The table gives calculated maximum zone-centre phonon frequency without LO shift, density and band gap for 11 crystals that contain arsenic. The calculations were done in the unnamed code at the r2SCAN level.

```
crystal,structure,"max. phonon at Γ, no LO shift (cm⁻¹)",density (g/cm³),band gap (eV)
CaBiAsO6,P312,663.35,5.9,2.202
CaSiAs2,I-42d,413.50,3.7,1.248
Al4Sb3As,P-43m,357.33,4.1,1.153
Al2CuAsSe2,I-4m2,405.86,4.4,1.148
Al4SbAs3,P-43m,393.11,3.9,1.106
Na3As,P6_3/mmc,217.00,2.4,0.682
In5As2P3,I-4m2,324.69,5.1,0.616
AlGa3Bi2As2,Cm,346.85,6.2,0.000
FeAs,zinc blende,337.18,6.2,0.000
CoAs6Te2,P-62m,175.29,6.5,0.000
In2AsN,R3m,485.72,6.2,0.000
```

Most of the time, the crystals whose band gap is larger are the ones whose density is lower. This does not hold for CaBiAsO6 and Na3As, though: the band gap of CaBiAsO6 is larger (2.202 eV compared with 0.682 eV), yet its density is higher than that of Na3As (5.9 g/cm³ compared with 2.4 g/cm³). Of all the crystals in the table, CoAs6Te2 has the highest density (6.5 g/cm³) and Na3As the lowest (2.4 g/cm³).